Crystals that contain molybdenum: Debye temperature, elastic constant C44, maximum zone-centre phonon frequency without LO shift and bulk modulus

Let us work through a set of 8 crystals that contain molybdenum. Their Debye temperature, elastic constant C44, maximum zone-centre phonon frequency without LO shift and bulk modulus were calculated with UPET at the PET-OMat-S level and are listed below.

| crystal | structure | elastic Debye temperature (K) | C44 (GPa) | max. phonon at Γ, no LO shift (cm⁻¹) | bulk modulus (GPa) |
|---|---|---|---|---|---|
| Ti3Mo5 | Im-3m | 171.4 | 3.1 | 270.91 | 186.3 |
| TiMo3 | P4/mmm | 317.4 | 31.7 | 287.52 | 209.7 |
| SrMoGeO6 | P312 | 413.0 | 32.4 | 730.04 | 97.6 |
| Co2NiMo2 | I4/mmm | 360.1 | 88.5 | 264.51 | 222.5 |
| W5Mo2N7 | P-6m2 | 475.1 | 89.3 | 473.05 | 354.6 |
| Co4WMo | P-6m2 | 434.6 | 92.7 | 392.21 | 211.9 |
| Ni2Mo3Si10 | I4/mmm | 583.7 | 114.2 | 400.56 | 162.2 |
| TiMoN2 | P312 | 773.4 | 212.7 | 571.54 | 298.6 |

The maximum zone-centre phonon frequency without LO shift ranges from 264.51 cm⁻¹ for Co2NiMo2 up to 730.04 cm⁻¹ for SrMoGeO6. In most rows, the Debye temperature is higher when the maximum zone-centre phonon frequency without LO shift is higher. This is a tendency rather than a strict rule. An exception appears with SrMoGeO6 and Ni2Mo3Si10. Although SrMoGeO6 has the higher maximum zone-centre phonon frequency without LO shift (730.04 cm⁻¹ against 400.56 cm⁻¹), its Debye temperature of 413.0 K is lower than the 583.7 K of Ni2Mo3Si10.